### Density, mean nearest-neighbour distance and maximum atomic spin moment of crystals of space group C2/m

This table holds 10 crystals of space group C2/m. Each row gives the density, mean nearest-neighbour distance and maximum atomic spin moment, calculated with PBEsol in Quantum ESPRESSO 7.5.

```
crystal      density (g/cm³)  mean nearest-neighbour distance (Å)  max. spin moment of an atom (μB)
V2FeO6                 3.713                               1.7341                               3.3
Cu2As2O7               4.691                               1.7487                               0.5
V2Mn2O7                4.054                               1.7974                               3.7
VO2                    4.151                               1.8039                               0.8
Zr2TiTaO8              6.234                               2.0100                               0.5
Zr2TiNbO8              5.244                               2.0186                               0.2
Ca3MnO4                3.893                               2.3040                               4.2
MnFe6                  8.537                               2.4074                               2.2
NiPd                  10.851                               2.5160                               0.8
Fe2CoNi3Pd2            9.802                               2.5360                               2.9
```

Crystals with a larger mean nearest-neighbour distance mostly have a higher density as well. An exception is Ca3MnO4 against Cu2As2O7. Its mean nearest-neighbour distance is larger (2.3040 Å against 1.7487 Å), yet its density is lower (3.893 g/cm³ against 4.691 g/cm³). The mean density is 4.569 g/cm³ for the 7 crystals that contain oxygen and 9.730 g/cm³ for all others. V2FeO6 shows the lowest density, 3.713 g/cm³. NiPd shows the highest, 10.851 g/cm³.